## Values of distance to the site's neighbours and maximum gap near the Fermi level for sulfur-doped crystals

Listed below are 10 sulfur-doped crystals with their distance to the site's neighbours and maximum gap near the Fermi level. All values were computed with r2SCAN using VASP.

| crystal | crystal structure | defect | mean distance to neighbours (Å) | max. gap near the Fermi level (eV) |
|---|---|---|---|---|
| Mg2TeSe | Pmn2_1 | S-doped, cell of 32 atoms | 2.48 | 2.69 |
| AlCuO2 | P6_3/mmc | S-doped, cell of 32 atoms | 2.16 | 2.21 |
| Ca6PtO8 | Fm-3m | S-doped, cell of 60 atoms | 2.54 | 2.18 |
| Al4Ga2As3P3 | Pm | S-doped, cell of 24 atoms | 2.45 | 1.62 |
| K2Mg2SbAs | C2/c | S-doped, cell of 24 atoms | 2.62 | 1.62 |
| K3Ag3As2 | R-3m | S-doped, cell of 32 atoms | 2.52 | 1.38 |
| B3AsP2 | Imm2 | S-doped, cell of 30 atoms | 2.01 | 1.35 |
| B3As2P | Imm2 | S-doped, cell of 30 atoms | 2.02 | 1.30 |
| Al2GaAs3 | P3m1 | S-doped, cell of 24 atoms | 2.47 | 1.16 |
| PbPTe3 | – | S-doped, sheet, cell of 30 atoms | 2.72 | 0.73 |

No trend linking maximum gap near the Fermi level to distance to the site's neighbours is evident in the data. Of the crystals listed, S-doped PbPTe3 has the largest distance to the site's neighbours (2.72 Å) and S-doped B3AsP2 the smallest (2.01 Å).